The following values of the ionisation energy, electron affinity and band gap refer to 8 films that contain zinc and were obtained from PW91 calculations performed with SIESTA. The calculations start from structures that had already been relaxed at the PBEsol level.

| crystal | crystal structure | film | ionisation energy (eV) | electron affinity (eV) | band gap (eV) |
|---|---|---|---|---|---|
| V2Zn2O7(110) | C2/m | 10.1 Å | 7.289 | 4.947 | 2.342 |
| Mg2Zn3Se2S3(11-20) | R3m | 5.9 Å | 5.961 | 2.981 | 2.980 |
| ZnSnSbAs(11-20) | R3m | 8.5 Å | 4.633 | 4.337 | 0.295 |
| MgZnCd2S4(11-20) | P3m1 | 6.0 Å | 6.116 | 3.496 | 2.620 |
| K4ZnAsP(11-20) | R3m | 14.1 Å | 2.373 | 1.828 | 0.545 |
| VZn2BAs4(100) | I-4 | 5.3 Å | 4.757 | 4.465 | 0.292 |
| MgZnO2(100) | Pmn2_1 | 6.5 Å | 5.723 | 3.324 | 2.400 |
| ScZnInO4(11-20) | R3m | 8.5 Å | 5.298 | 3.303 | 1.995 |

The band gap ranges from 0.292 eV for VZn2BAs4(100) to 2.980 eV for Mg2Zn3Se2S3(11-20). A tendency can be seen for the ionisation energy to be higher in those crystals whose band gap is larger.

Mg2Zn3Se2S3(11-20) and V2Zn2O7(110) illustrate that the relation is not strict: Mg2Zn3Se2S3(11-20) has the larger band gap of the two (2.980 eV against 2.342 eV), yet the lower ionisation energy (5.961 eV against 7.289 eV). Another case of this kind concerns K4ZnAsP(11-20) and VZn2BAs4(100). The band gap of K4ZnAsP(11-20) is larger, at 0.545 eV as opposed to 0.292 eV, while its ionisation energy is lower, with 2.373 eV for K4ZnAsP(11-20) and 4.757 eV for VZn2BAs4(100). Separating the 3 crystals that contain arsenic from the others gives mean band gap values of 0.377 eV and 2.467 eV respectively.